**Calculated ionisation energy, electron affinity and surface energy of films with (001) faces**

The table lists ionisation energy, electron affinity and surface energy for 8 films with (001) faces, calculated with LDA in SIESTA.

| crystal | crystal structure | film | ionisation energy (eV) | electron affinity (eV) | surface energy (J/m²) |
|---|---|---|---|---|---|
| SiO2(001) | P4_12_12 | 8.6 Å | 8.2 | 4.47 | 2.39 |
| NbInO4(001) | P2/c | 7.7 Å | 6.7 | 4.29 | 1.65 |
| HfSO(001) | P2_13 | 5.6 Å | 5.9 | 3.39 | 1.64 |
| MgGeO3(001) | Pnma | 5.0 Å | 6.4 | 4.25 | 1.58 |
| SrF2(001) | Pnma | 3.7 Å | 8.4 | 0.94 | 0.74 |
| SrWO4(001) | I4_1/a | 11.8 Å | 7.2 | 3.05 | 0.67 |
| Li2TiF6(001) | P4_2/mnm | 4.5 Å | 8.4 | 3.62 | 0.52 |
| NaCl(001) | rock salt | 5.6 Å | 6.8 | 1.38 | 0.28 |

Of all crystals here, SiO2(001) has the highest surface energy and NaCl(001) the lowest. The electron affinity and the surface energy tend to rise together: a larger electron affinity mostly comes with a higher surface energy. An exception: Li2TiF6(001) has a larger electron affinity than SrF2(001) (3.62 eV against 0.94 eV), while its surface energy is lower (0.52 J/m² against 0.74 J/m²). Mean surface energy: 1.59 J/m² for the 5 crystals that contain oxygen, 0.51 J/m² for the rest.